## Point defects in crystals that contain magnesium: gap between filled and empty levels and distance to the site's neighbours

This table contains calculated values of the gap between filled and empty levels and distance to the site's neighbours for 8 point defects in crystals that contain magnesium. The calculations were made with PBE in VASP 6.6.1.

```
crystal    crystal structure                                                              defect  gap between filled and empty levels (eV)  mean distance to neighbours (Å)
Mg3P2                   Ia-3                                          As-doped, cell of 40 atoms                                      1.55                            2.651
MgSiN2                Pna2_1                                          Zn-doped, cell of 32 atoms                                      3.80                            2.088
Mg4SiSnO8              F-43m                                                             6.25% P                                      0.00                            2.134
Mg2Sn3O8              P6_3mc                                          Li-doped, cell of 26 atoms                                      0.00                            2.233
Mg2SiGeO6                 R3                                          In-doped, cell of 40 atoms                                      0.00                            2.135
MgCdTeS                 P3m1  Ga-doped, +1% biaxial strain in the (0001) plane, cell of 36 atoms                                      0.00                            2.584
MgTe                wurtzite                                          Bi-doped, cell of 36 atoms                                      0.42                            3.162
MgSO4                   Cmcm                                                            16.7% Cu                                      0.37                            2.164
```

Crystals that contain oxygen, 4 in number, have a mean gap between filled and empty levels of 0.09 eV. For the others the mean is 1.44 eV. Sorting by the distance to the site's neighbours does not bring the gap between filled and empty levels into any recognisable order.